The table lists the minimum direct gap, electron affinity and ionisation energy of 9 films with (010) faces that contain nitrogen, calculated with PBE in CP2K. All structures were relaxed with PBEsol before these calculations.

```json
[
  {"crystal": "Y2Sc3N5(010)", "crystal structure": "Immm", "film": "7.0 Å", "minimum direct gap (eV)": 0.18, "electron affinity (eV)": 3.1, "ionisation energy (eV)": 3.3},
  {"crystal": "Lu3InN4(010)", "crystal structure": "C2/m", "film": "6.7 Å", "minimum direct gap (eV)": 0.68, "electron affinity (eV)": 3.0, "ionisation energy (eV)": 3.7},
  {"crystal": "YScIn2N4(010)", "crystal structure": "Cm", "film": "6.6 Å", "minimum direct gap (eV)": 0.35, "electron affinity (eV)": 3.7, "ionisation energy (eV)": 4.1},
  {"crystal": "Sc3In2N5(010)", "crystal structure": "Immm", "film": "4.6 Å", "minimum direct gap (eV)": 1.15, "electron affinity (eV)": 3.0, "ionisation energy (eV)": 4.1},
  {"crystal": "Sc3InN4(010)", "crystal structure": "C2/m", "film": "6.4 Å", "minimum direct gap (eV)": 1.09, "electron affinity (eV)": 3.1, "ionisation energy (eV)": 4.2},
  {"crystal": "GaInN2(010)", "crystal structure": "Pmc2_1", "film": "17.5 Å", "minimum direct gap (eV)": 0.54, "electron affinity (eV)": 4.6, "ionisation energy (eV)": 5.1},
  {"crystal": "Ga2AsN(010)", "crystal structure": "Cm", "film": "10.7 Å", "minimum direct gap (eV)": 1.38, "electron affinity (eV)": 3.9, "ionisation energy (eV)": 5.2},
  {"crystal": "BaCSNCl(010)", "crystal structure": "P2_1/m", "film": "11.4 Å", "minimum direct gap (eV)": 3.99, "electron affinity (eV)": 1.6, "ionisation energy (eV)": 5.6},
  {"crystal": "Ge2SiN4(010)", "crystal structure": "P2_1/m", "film": "6.1 Å", "minimum direct gap (eV)": 1.36, "electron affinity (eV)": 4.8, "ionisation energy (eV)": 6.2}
]
```

BaCSNCl(010) has the largest minimum direct gap in the table, 3.99 eV, and Y2Sc3N5(010) the smallest, 0.18 eV. A higher ionisation energy tends to go with a larger minimum direct gap. Compare GaInN2(010) with Sc3In2N5(010): GaInN2(010) has the higher ionisation energy (5.1 eV versus 4.1 eV) but the smaller minimum direct gap (0.54 eV versus 1.15 eV). Crystals that contain indium (5 of them) reach a mean minimum direct gap of 0.76 eV, against 1.73 eV for the rest.